# Crystals of three elements: maximum zone-centre phonon frequency without LO shift, density and mean nearest-neighbour distance

The table lists maximum zone-centre phonon frequency without LO shift, density and mean nearest-neighbour distance for 11 crystals of three elements, calculated with MACE-MPA-0+D3(BJ) in MACE. Unlike the other quantities, the mean atomic mass requires no calculation of the crystal. It is fixed by the formula.

\begin{tabular}{lrrrrr}
\hline
crystal & structure & max. phonon at Γ, no LO shift (cm⁻¹) & density (g/cm³) & mean nearest-neighbour distance (Å) & mean atomic mass (u) \\
\hline
B4AsN3 & P-6m2 & 1560.0 & 2.8 & 1.628 & 20 \\
Al5GaN6 & R32 & 740.5 & 4.0 & 1.895 & 24 \\
ScAlO3 & R3c & 717.7 & 4.1 & 1.915 & 24 \\
ZnSnO2 & Imma & 529.9 & 5.2 & 2.070 & 54 \\
NbBiO4 & P-4m2 & 625.0 & 8.3 & 2.180 & 61 \\
HfTiSe4 & I4\_1/amd & 295.9 & 5.8 & 2.417 & 90 \\
Al4SbAs3 & P-43m & 338.5 & 3.9 & 2.482 & 57 \\
Sn5Se2S8 & P3m1 & 346.8 & 4.9 & 2.595 & 67 \\
GeSn2Se6 & P-31m & 208.8 & 5.9 & 2.626 & 87 \\
In4Se3S & P3m1 & 264.6 & 5.1 & 2.629 & 91 \\
HgCdSe2 & P3m1 & 170.8 & 6.7 & 2.666 & 118 \\
\hline
\end{tabular}

The highest maximum zone-centre phonon frequency without LO shift in the table belongs to B4AsN3 (1560.0 cm⁻¹), the lowest to HgCdSe2 (170.8 cm⁻¹). In general, where the maximum zone-centre phonon frequency without LO shift is higher, the mean nearest-neighbour distance is smaller. Compare Sn5Se2S8 (maximum zone-centre phonon frequency without LO shift 346.8 cm⁻¹, mean nearest-neighbour distance 2.595 Å) with HfTiSe4 (maximum zone-centre phonon frequency without LO shift 295.9 cm⁻¹, mean nearest-neighbour distance 2.417 Å). Here the crystal with the higher maximum zone-centre phonon frequency without LO shift has the larger mean nearest-neighbour distance. For the subset of 5 crystals that contain selenium, the average maximum zone-centre phonon frequency without LO shift is 257.4 cm⁻¹. The complementary subset averages 751.9 cm⁻¹.